**Values of density, mean nearest-neighbour distance and maximum zone-centre phonon frequency without LO shift for crystals of three elements**

For each of 15 crystals of three elements, the table gives the density, mean nearest-neighbour distance and maximum zone-centre phonon frequency without LO shift as calculated with MACE-MPA-0 in MACE 0.3.16.

| crystal | density (g/cm³) | mean nearest-neighbour distance (Å) | max. phonon at Γ, no LO shift (cm⁻¹) |
|---|---|---|---|
| Zr3HfS8 (C222) | 4.111 | 2.540 | 354.84 |
| NaSbO2 (C2/c) | 4.564 | 2.081 | 560.85 |
| BaHfS3 (I4/mcm) | 5.541 | 2.659 | 410.54 |
| La2Ti2O7 (Fd-3m) | 5.598 | 2.078 | 680.24 |
| InCuO (P4_222) | 5.749 | 2.021 | 587.98 |
| Sc2InPd (F-43m) | 6.609 | 2.939 | 208.83 |
| MgHg2O3 (Cmc2_1) | 8.131 | 2.082 | 506.20 |
| Co8CN (Fm-3m) | 8.199 | 1.990 | 590.05 |
| Lu3NbO7 (Cmcm) | 8.659 | 2.082 | 914.12 |
| InNi2Sb (Pmn2_1) | 8.759 | 2.605 | 204.63 |
| CoNi2Pd (P3m1) | 9.583 | 2.503 | 267.36 |
| GaAuO2 (P6_3/mmc) | 9.809 | 2.055 | 582.60 |
| AuBi2Sb2 (Aea2) | 9.900 | 2.926 | 107.41 |
| TaCo2Sn (Heusler) | 12.126 | 2.648 | 206.64 |
| TaWC (C2/m) | 15.885 | 2.143 | 574.44 |

No crystal in the table exceeds Lu3NbO7 in maximum zone-centre phonon frequency without LO shift (914.12 cm⁻¹), and none falls below AuBi2Sb2 (107.41 cm⁻¹). The table shows a broad inverse relation between maximum zone-centre phonon frequency without LO shift and mean nearest-neighbour distance: a higher maximum zone-centre phonon frequency without LO shift usually accompanies a smaller mean nearest-neighbour distance. A deviation: Lu3NbO7 has maximum zone-centre phonon frequency without LO shift 914.12 cm⁻¹ and mean nearest-neighbour distance 2.082 Å, while GaAuO2 has maximum zone-centre phonon frequency without LO shift 582.60 cm⁻¹ and mean nearest-neighbour distance 2.055 Å. Although the maximum zone-centre phonon frequency without LO shift of Lu3NbO7 is higher, its mean nearest-neighbour distance is larger. A further exception is BaHfS3. Its maximum zone-centre phonon frequency without LO shift of 410.54 cm⁻¹ is higher than the 204.63 cm⁻¹ of InNi2Sb, yet its mean nearest-neighbour distance of 2.659 Å is larger than the 2.605 Å of InNi2Sb. Mean maximum zone-centre phonon frequency without LO shift: 638.66 cm⁻¹ for the 6 crystals that contain oxygen, 324.97 cm⁻¹ for the rest.